### Results: transverse speed of sound and Young's modulus for crystals of space group Cmm2

This table holds the transverse speed of sound and Young's modulus of 14 crystals of space group Cmm2, calculated with MACE-MPA-0 in MACE.

| crystal | transverse speed of sound (km/s) | Young's modulus (GPa) |
|---|---|---|
| Ba3HfTi2O9 | 3.5 | 201 |
| Ti2GeSnO8 | 4.4 | 255 |
| Ga2In2SbP3 | 2.5 | 75 |
| Al2In2AsP3 | 3.0 | 93 |
| Ba2CaTi3O9 | 3.0 | 117 |
| Si2GeSnO8 | 5.1 | 358 |
| ZrSiSn2O8 | 4.2 | 261 |
| MnFe4Co3 | 3.1 | 202 |
| AlGa3P2N2 | 3.0 | 105 |
| Hf2GeSnO8 | 3.5 | 249 |
| Zr2GeSnO8 | 3.9 | 227 |
| Zr2TiTa5Si4 | 3.1 | 250 |
| FeCo7 | 2.9 | 199 |
| Al7CoCu4Ir4 | 2.7 | 183 |

I get the highest Young's modulus for Si2GeSnO8, at 358 GPa, and the lowest Young's modulus for Ga2In2SbP3, at 75 GPa. On the whole, the Young's modulus is higher where the transverse speed of sound is higher. Al2In2AsP3 and Al7CoCu4Ir4 go against this. Al2In2AsP3 has the higher transverse speed of sound of the two, 3.0 km/s compared with 2.7 km/s, but its Young's modulus, 93 GPa, is lower than the 183 GPa of Al7CoCu4Ir4. In the series Ti2GeSnO8 255 GPa, Zr2GeSnO8 227 GPa, Hf2GeSnO8 249 GPa, where one element is replaced by the next one down its group, the Young's modulus does not change in one direction only. Averaged over the 3 crystals that contain phosphorus, the Young's modulus is 91 GPa. For the rest it is 227 GPa. Calculations of this kind leave open whether all these crystals can be made. Some of them exist only on paper.